This section reports calculated values of the Fermi velocity and density of states near the Fermi level for 8 crystals of space group R3m. All calculations were carried out in CP2K 2026.2 at the PBE+D3 level. Prior to these calculations, the structures had been relaxed with PBE+D3(BJ).

| crystal | mean Fermi velocity (×10⁵ m/s) | DOS within 0.2 eV of the Fermi level (states/eV per atom) |
|---|---|---|
| SiPbAs2 | 3.8 | 0.151 |
| Hg2PCl | 3.7 | 0.158 |
| GePbAs2 | 3.6 | 0.164 |
| InCuNF | 1.9 | 0.232 |
| AlCuSeO | 4.8 | 0.245 |
| AlAuSeO | 8.6 | 0.281 |
| AlAgSeO | 8.0 | 0.297 |
| InAuNF | 1.9 | 0.335 |

The density of states near the Fermi level and the Fermi velocity do not appear to be related in any systematic way for these crystals. Among the entries, InAuNF has the highest density of states near the Fermi level, at 0.335 states/eV per atom, and SiPbAs2 has the lowest density of states near the Fermi level, at 0.151 states/eV per atom.